Data on surface energy and mean nearest-neighbour distance for films that contain silicon

Calculations with PET-MAD-S 1.6 in UPET gave the surface energy and mean nearest-neighbour distance shown here for 11 films that contain silicon.

```
crystal          crystal structure    film  surface energy (J/m²)  mean nearest-neighbour distance (Å)
Ti2MoSi6(001)                 C222   6.5 Å                    2.0                                2.548
HfSi(100)                     Pnma  10.2 Å                    2.7                                2.540
Si4GeC(11-20)                 P3m1   7.3 Å                    1.3                                2.103
Ti4PdSi(11-20)               P-6m2   4.5 Å                    1.8                                2.535
TiTaSi2Ge2(100)                 C2   8.5 Å                    1.8                                2.538
HfTiSi4(001)                  C2/m  21.7 Å                    1.9                                2.499
NbSiC2(10-10)               P6_3mc  13.7 Å                    1.7                                1.921
HfTaSi(010)                   Pnma   7.2 Å                    2.8                                2.627
WMoSi3Ge(110)                 P4mm   4.6 Å                    2.1                                2.516
Sc2Pt3Si2(010)                Pbam  13.1 Å                    1.9                                2.537
Si3Ge2C(11-20)                P3m1   7.3 Å                    0.8                                2.127
```

A higher surface energy mostly goes with a larger mean nearest-neighbour distance in this set. Against the trend, WMoSi3Ge(110), although its surface energy (2.1 J/m²) is higher than that of TiTaSi2Ge2(100) (1.8 J/m²), has a mean nearest-neighbour distance of 2.516 Å, which is smaller than the 2.538 Å of TiTaSi2Ge2(100). Across the table, the mean nearest-neighbour distance ranges from 1.921 Å for NbSiC2(10-10) to 2.627 Å for HfTaSi(010).